Results for crystals that contain lithium: volume per atom, density, minimum direct gap and minimum optical phonon frequency

Here we summarize PBE calculations in the unnamed plane-wave code of the volume per atom, density, minimum direct gap and minimum optical phonon frequency for 17 crystals that contain lithium.

| crystal | structure | volume per atom (Å³) | density (g/cm³) | minimum direct gap (eV) | min. optical phonon at Γ (cm⁻¹) |
|---|---|---|---|---|---|
| Li2O | antifluorite | 8.3 | 2.0 | 5.24 | 422.1 |
| Na4LiH5 | I4/mmm | 13.0 | 1.3 | 3.89 | -259.5 |
| Li2ZrF6 | P-31m | 11.6 | 3.5 | 6.84 | 160.6 |
| LiLaTi2O6 | P4/mmm | 11.8 | 4.8 | 2.23 | -214.8 |
| Li2Nb2ZnO7 | I4/mmm | 11.8 | 4.4 | 1.22 | -201.8 |
| LiGaO2 | P6_3/mmc | 11.1 | 4.0 | 2.85 | -191.7 |
| Li2PbSb2O7 | I4/mmm | 12.4 | 6.4 | 0.99 | 47.8 |
| Li2TaVO6 | R3 | 10.3 | 5.5 | 2.60 | 150.2 |
| LiCoO2 | R-3m | 8.2 | 4.9 | 1.08 | 216.7 |
| Cs2LiYCl6 | Fm-3m | 29.9 | 3.2 | 4.94 | 40.5 |
| LiV2HO6 | R3 | 9.0 | 3.8 | 2.44 | -1504.1 |
| Li2TaVO6 | R-3 | 10.1 | 5.6 | 1.56 | -249.0 |
| Li2Se | antifluorite | 18.1 | 2.8 | 3.38 | 271.4 |
| LiInSe2 | I-42d | 27.0 | 4.3 | 1.57 | 62.7 |
| LiAuO | Fddd | 13.3 | 9.1 | 0.73 | -162.3 |
| LiAuS | Fddd | 19.5 | 6.7 | 1.56 | 23.3 |
| Na3LiI4 | R-3m | 32.9 | 3.7 | 3.67 | 31.3 |

Of all the crystals listed, Li2ZrF6 has the largest minimum direct gap (6.84 eV) and LiAuO the smallest (0.73 eV). Crystals with a larger minimum direct gap mostly have a lower density, though the trend is not strict. The trend does not hold for Li2ZrF6 and Na4LiH5. With 6.84 eV against 3.89 eV, Li2ZrF6 has the larger minimum direct gap, and still its density, at 3.5 g/cm³, is higher than that of Na4LiH5, at 1.3 g/cm³. If we split the table, the 10 crystals that contain oxygen come to a mean minimum direct gap of 2.09 eV, compared with 3.69 eV for the remaining ones. If you see a negative phonon frequency in this table, read it as an imaginary frequency. It means the structure would not stay in this form. Calculations of this kind do not show whether all of these crystals can be made. Some of them exist only on paper.